Here are 12 sheets that contain tellurium with their ionisation energy and electron affinity. None of these numbers were measured. They come from HSE06@PBE calculations run in GPAW 26.7.0. The structures themselves were not relaxed here. That was done before, with PBE+D3(BJ).

```
crystal                       form  ionisation energy (eV)  electron affinity (eV)
WMoTe4                    2 layers                   4.769                   3.422
Ga3Te2Se                  2 layers                   5.354                   3.471
MoTeS                 single layer                   5.210                   3.561
GaTe       turned 180°, Te over Te                   5.340                   3.643
InTe          parallel, Te over Te                   5.475                   3.678
Ga2TeSe                   4 layers                   5.047                   3.757
Bi5SbTe9              single layer                   5.510                   4.086
As2Te3                    3 layers                   4.956                   4.102
BiSbTe3                   2 layers                   4.871                   4.163
BiSbTe2Se                 2 layers                   4.993                   4.305
Sb4Te3S3                  2 layers                   5.066                   4.443
Bi2TeSe2      parallel, Se over Se                   5.949                   4.507
```

Knowing the electron affinity of a crystal in this table tells you little about its ionisation energy. The ionisation energy ranges from 4.769 eV for WMoTe4 up to 5.949 eV for Bi2TeSe2.